## Crystals that contain oxygen, band gap on the k-point mesh, formation energy and net spin moment per atom

I calculated the band gap on the k-point mesh, formation energy and net spin moment per atom of 12 crystals that contain oxygen with PBE+U, using VASP, and collected the results in the table below. Gaps under 0.1 eV are given as zero. Unlike the other columns, the mean atomic mass needs no calculation beyond the formula.

```
crystal,mean atomic mass (u),gap on the k-point mesh (eV),formation energy (eV/atom),net moment per atom (μB)
CaVB3O7 (Cmme),20,2.23,-2.95,0.00
K2Zn4Co2O7 (Pnnm),38,0.82,-1.60,0.00
BaNb2V2O11 (R-3m),38,2.11,-2.88,0.00
NaTiFeO4 (Pnma),27,2.39,-2.56,0.00
Fe6OF11 (Amm2),31,1.67,-2.51,0.06
FeCoP2O8 (P2_1/m),25,1.29,-2.21,0.08
MnCrFe2O6 (P2_1/m),31,0.49,-1.76,0.10
Cr3CoAg3O8 (C2/m),44,0.66,-1.54,0.13
CsCo2O3 (C2/m),50,0.58,-1.31,0.17
Na5MnO4 (Pmn2_1),23,1.50,-1.68,0.40
Rb2EuTa2O7 (Cmcm),66,0.35,-3.12,0.58
LiCr3O6 (P2),26,0.59,-2.10,0.70
```

The band gap on the k-point mesh hardly differs between CsCo2O3 and LiCr3O6, at 0.58 eV and 0.59 eV, yet the net spin moment per atom is 0.17 μB for CsCo2O3 and 0.70 μB for LiCr3O6. I see a tendency for crystals with a larger band gap on the k-point mesh to have a smaller net spin moment per atom, with some exceptions. Compare Na5MnO4 with MnCrFe2O6. With 1.50 eV against 0.49 eV, Na5MnO4 has a larger band gap on the k-point mesh, yet its net spin moment per atom of 0.40 μB is larger than the 0.10 μB of MnCrFe2O6.